For 9 crystals of space group P-4m2 that contain phosphorus, the table gives the density and formation energy as calculated with PET-MAD-S 1.6 in UPET 0.3.1. These calculations do not establish that every crystal listed can be synthesised. Some are known only as theoretical structures.

```
crystal,density (g/cm³),formation energy (eV/atom)
Ga4As3P,5.0,-0.457
RbBaInP2,3.2,-0.464
Cu2PF,5.3,-0.517
In4As3P,5.4,-0.375
RbMgInP2,3.1,-0.562
RbCaInP2,2.9,-0.688
GaIn2BP4,4.4,-0.177
RbSrInP2,3.1,-0.582
Ga2PN,5.0,-0.391
```

The data show a broad trend in which the density is higher where the formation energy is higher. GaIn2BP4 departs from this trend: its formation energy is higher than that of Cu2PF (-0.177 eV/atom against -0.517 eV/atom), yet its density is lower (4.4 g/cm³ against 5.3 g/cm³). With 5.4 g/cm³, In4As3P tops the table in density, and RbCaInP2 comes last with 2.9 g/cm³.